Crystals that contain sodium: shear modulus, elastic constant C44 and elastic constant C33

Calculated values of shear modulus, elastic constant C44 and elastic constant C33 are given below for 19 crystals that contain sodium. All were obtained with MACE-MPA-0+D3(BJ) using MACE.

```
crystal               shear modulus (GPa)  C44 (GPa)  C33 (GPa)
NaTaO3 (P4/mbm)                    107.66         84     448.75
Na2TaNbO6 (P4/mmm)                 100.93         71     413.75
NaNbO3 (P4/mbm)                     99.13         79     410.50
NaSbO3 (P4/mbm)                     99.08         96     372.77
NaLaTi2O6 (P4/mmm)                  98.24         86     333.28
NaLaHf2O6 (P4/mmm)                  80.09         59     343.50
NaTaSO2 (P4/mmm)                    79.88         47     232.61
NaLiTa2O6 (R3)                      79.07         78     227.18
NaCoO2 (R-3m)                       62.29         60     148.21
NaTaO3 (R-3)                        44.70         31     105.75
BaNa2MgN2O8 (P-3)                   35.17         35      65.02
NaLaAu4O8 (I-4)                     34.90         39     206.99
NaTiCuN2 (P-4m2)                    26.22          7      94.49
NaLaTe2 (R-3m)                      18.29         19      38.20
NaTlSe2 (R-3m)                      16.36         21      54.30
Na2GaH4ClO4 (P4/nmm)                13.41         20      49.56
Na2InH4ClO4 (P4/nmm)                10.72         17      41.82
NaLiIn2Se4 (I-4)                    10.04         17      41.71
Na2ScH4ClO4 (P4/nmm)                 8.21         18      40.28
```

Where the elastic constant C33 is higher, the shear modulus is, as a rule, higher too. This tendency is not followed by Na2InH4ClO4 and NaLaTe2. Although Na2InH4ClO4 has the higher elastic constant C33 (41.82 GPa against 38.20 GPa), its shear modulus is lower (10.72 GPa against 18.29 GPa). Such calculations give no indication of whether every one of these crystals can be made, and some of them exist only on paper.